I ran rev-vdW-DF2 calculations in VASP on 9 sheets that contain silver to get their mean nearest-neighbour distance, layer spacing and band gap. The table gives the results.

```
crystal	form	mean nearest-neighbour distance (Å)	layer spacing (Å)	band gap (eV)
AgNO2	3 layers	1.48	3.505	0.6
AgF2	2 layers	2.08	2.977	0.0
AgPb4ClO4	2 layers	2.31	6.287	2.5
CrAgP2Se6	2 layers	2.33	6.688	0.7
Ga2AgSbS5	2 layers	2.41	15.807	0.0
Ag2ReCl6	2 layers	2.41	5.471	0.7
AgBiPCl	2 layers	2.67	7.462	0.0
AlAgSb2Se5	2 layers	2.73	15.840	0.0
Ag2IBr	parallel, I over a hollow	2.78	7.014	1.2
```

On the whole, the mean nearest-neighbour distance is larger where the layer spacing is larger. Ga2AgSbS5 does not fit this: its layer spacing is larger than that of Ag2IBr (15.807 Å against 7.014 Å), yet its mean nearest-neighbour distance is smaller (2.41 Å against 2.78 Å). The largest mean nearest-neighbour distance here belongs to Ag2IBr, at 2.78 Å. At the other end is AgNO2, with 1.48 Å.